In VASP, with r2SCAN+rVV10, the shear modulus, bulk modulus and mean nearest-neighbour distance were calculated for 8 crystals that contain carbon, and the table reports the results. From the formula alone follows the mean atomic mass, which is therefore not a calculated quantity.

```
crystal    structure  shear modulus (GPa)  bulk modulus (GPa)  mean atomic mass (u)  mean nearest-neighbour distance (Å)
Si5Ge2C        P-42m                76.96               109.2                  37.2                               2.1414
GeSiC2         P-6m2                54.25                88.2                  31.2                               1.8255
HfC      zinc blende                40.08               170.5                  95.3                               2.1709
Ta4GeC3        P-43m                22.88               186.0                 104.1                               2.1520
CO2         P4_2/mnm                 6.18                12.6                  14.7                               1.1674
GeC      zinc blende               158.91               198.0                  42.3                               1.9849
TiSiC2         P-4m2                69.98               195.0                  25.0                               1.9388
CO2             Cmce                 6.67                13.1                  14.7                               1.1673
```

The mean nearest-neighbour distance ranges from 1.1673 Å for CO2 (Cmce) to 2.1709 Å for HfC. Where the mean atomic mass is higher, the mean nearest-neighbour distance is usually larger too. Compare GeSiC2 and TiSiC2. Although the mean atomic mass of GeSiC2 is higher (31.2 u against 25.0 u), its mean nearest-neighbour distance (1.8255 Å) is smaller than the 1.9388 Å of TiSiC2.